I ran PBE calculations in VASP 6.6.1 for 8 films with (001) faces, and the table gives the resulting mean nearest-neighbour distance and work function.

```
crystal	crystal structure	film	mean nearest-neighbour distance (Å)	work function (eV)
AlCo(001)	P2_13	6.9 Å	2.318	4.5
CoIrSiGe(001)	P2_1	4.8 Å	2.320	4.7
AlAs(001)	–	8 Å, Al at the surface	2.596	4.8
Pt(001)	fcc	11.9 Å	2.780	5.7
Al(001)	fcc	4.0 Å	2.856	4.4
Ti2In3(001)	–	12 Å, Ti at the surface	3.003	3.8
YBi(001)	rock salt	6.3 Å	3.156	4.0
Sr(001)	fcc	12.0 Å	4.235	2.5
```

There was a general tendency for a larger work function to go with a smaller mean nearest-neighbour distance. This did not hold for Pt(001) compared with AlCo(001). With a larger work function of 5.7 eV against 4.5 eV, Pt(001) still had a larger mean nearest-neighbour distance, 2.780 Å against 2.318 Å.